Crystals of space group P6_3/mmc: mean nearest-neighbour distance, density and net spin moment per atom

Calculations with r2SCAN in the unnamed plane-wave code provided the mean nearest-neighbour distance, density and net spin moment per atom of 6 crystals of space group P6_3/mmc, which are summarized in the table below. Note on the table: the mean atomic mass follows from the formula and is not an output of the calculations.

| crystal | mean nearest-neighbour distance (Å) | mean atomic mass (u) | density (g/cm³) | net moment per atom (μB) |
|---|---|---|---|---|
| InNi3 | 2.518 | 72.7 | 9.53 | 0.212 |
| Ni | 2.458 | 58.7 | 9.24 | 0.738 |
| Fe3As | 2.516 | 60.6 | 7.97 | 2.035 |
| MnAgO2 | 2.037 | 48.7 | 6.52 | 1.000 |
| CsVBr3 | 2.884 | 84.7 | 4.31 | 0.600 |
| RbCuCl3 | 2.638 | 51.1 | 3.44 | 0.200 |

There is a general tendency for the net spin moment per atom to be smaller in crystals whose mean nearest-neighbour distance is larger. Not every pair follows the rule. For Fe3As the mean nearest-neighbour distance is 2.516 Å and for Ni it is 2.458 Å, yet the net spin moment per atom of Fe3As (2.035 μB) is larger than that of Ni (0.738 μB). At the upper end of the mean nearest-neighbour distance column stands CsVBr3 with 2.884 Å. At the lower end stands MnAgO2 with 2.037 Å.